**Calculated values of maximum zone-centre phonon frequency without LO shift, mean nearest-neighbour distance, density and minimum optical phonon frequency for crystals of space group P6/mmm**

For 13 crystals of space group P6/mmm, the maximum zone-centre phonon frequency without LO shift, mean nearest-neighbour distance, density and minimum optical phonon frequency were calculated with PET-OMat-S, using UPET. The results are collected in the following table.

| crystal | max. phonon at Γ, no LO shift (cm⁻¹) | mean nearest-neighbour distance (Å) | density (g/cm³) | min. optical phonon at Γ (cm⁻¹) |
|---|---|---|---|---|
| Li2Pd | 468.67 | 2.53 | 4.746 | -125.2 |
| YIn2Ru3 | 260.98 | 2.80 | 8.817 | -103.5 |
| Cd2Bi | 120.76 | 3.09 | 8.934 | -36.5 |
| NaHg2 | 126.56 | 3.12 | 8.974 | 32.3 |
| LaAu2 | 124.95 | 2.96 | 12.019 | 51.7 |
| CaHfNi10 | 372.07 | 2.46 | 8.532 | 56.9 |
| LaLuIr6B4 | 716.72 | 2.37 | 15.213 | 57.6 |
| BaGa2 | 179.17 | 2.93 | 5.199 | 63.9 |
| BaZrNi10 | 341.71 | 2.48 | 8.165 | 77.1 |
| ThCo2 | 234.00 | 2.53 | 10.844 | 87.2 |
| PrCu3C2 | 320.34 | 2.30 | 8.082 | 105.4 |
| AlB2 | 961.15 | 1.95 | 3.144 | 292.4 |
| ZrB2 | 748.05 | 2.07 | 6.065 | 449.4 |

Crystals with a higher minimum optical phonon frequency tended to have a smaller mean nearest-neighbour distance. This did not hold for LaAu2 and Li2Pd. The minimum optical phonon frequency of LaAu2 was higher (51.7 cm⁻¹ against -125.2 cm⁻¹), while its mean nearest-neighbour distance was larger (2.96 Å against 2.53 Å).

The minimum optical phonon frequency ranged from -125.2 cm⁻¹ for Li2Pd to 449.4 cm⁻¹ for ZrB2. Averaged over the 3 crystals that contain boron, the minimum optical phonon frequency came to 266.5 cm⁻¹, against 20.9 cm⁻¹ for the remaining crystals.

Negative values in the phonon table were read as imaginary frequencies. Where one appeared, the structure was taken to be unstable in the form considered.